Values of mean nearest-neighbour distance, minimum optical phonon frequency and maximum zone-centre phonon frequency without LO shift were calculated for 9 crystals that contain selenium using SevenNet-0 in SevenNet 0.13.0 and are tabulated here.

```
crystal	mean nearest-neighbour distance (Å)	min. optical phonon at Γ (cm⁻¹)	max. phonon at Γ, no LO shift (cm⁻¹)
HfSe (WC type)	2.7365	138.5	192.07
Cd2SeS (P-4m2)	2.6103	49.8	230.77
MnCdSe2 (P3m1)	2.5858	45.1	208.88
MgZn2CdSe4 (Cm)	2.5275	43.7	268.95
Sc2Se3 (Pnma)	2.7378	33.9	243.95
Mg2Cd3SeS4 (R3m)	2.5224	23.8	335.18
Hg3Se2S (I-4m2)	2.6632	12.7	210.73
In6Se7 (P2_1/m)	2.7465	-28.1	205.87
CdGeSe2 (P4/mmm)	2.8505	-130.5	132.95
```

Ranked by mean nearest-neighbour distance, the crystals largely fall in the reverse order in maximum zone-centre phonon frequency without LO shift, but the match is not exact. Compare Sc2Se3 and MnCdSe2: the mean nearest-neighbour distance is 2.7378 Å for Sc2Se3 and 2.5858 Å for MnCdSe2, so Sc2Se3 has the larger mean nearest-neighbour distance. Its maximum zone-centre phonon frequency without LO shift is nevertheless higher, at 243.95 cm⁻¹ against 208.88 cm⁻¹. Across the table, CdGeSe2 is at the top end of the mean nearest-neighbour distance range with 2.8505 Å, and Mg2Cd3SeS4 is at the bottom end with 2.5224 Å.

In the phonon frequency table, a negative value stands for an imaginary frequency, which indicates that the structure is unstable as given.